Calculations with PBEsol in VASP 6.6.1 gave the density and volume per atom of 11 elemental crystals, which are listed in the table.

| crystal | structure | density (g/cm³) | volume per atom (Å³) |
|---|---|---|---|
| Be | R-3m | 1.9 | 7.85 |
| Al | Immm | 2.8 | 16.18 |
| Mo | diamond | 7.2 | 22.18 |
| H | fcc | 0.6 | 2.92 |
| Ge | P-3m1 | 5.3 | 22.90 |
| Tc | diamond | 7.8 | 20.52 |
| B | I4_1/amd | 2.3 | 7.80 |
| B | Fmmm | 2.7 | 6.65 |
| Ce | bcc | 9.5 | 24.46 |
| Ba | P4/mmm | 4.0 | 57.37 |
| Sr | C2/m | 2.8 | 51.54 |

In most pairs of crystals, the one with the larger volume per atom also had the higher density. Not every pair followed it. Sr had a larger volume per atom than Tc (51.54 Å³ against 20.52 Å³), but a density of 2.8 g/cm³, which was lower than the 7.8 g/cm³ of Tc. To convert to g/cm³, the ratio of mean atomic mass (in u) to volume per atom (in Å³) was multiplied by 1.6605. This ratio is the density.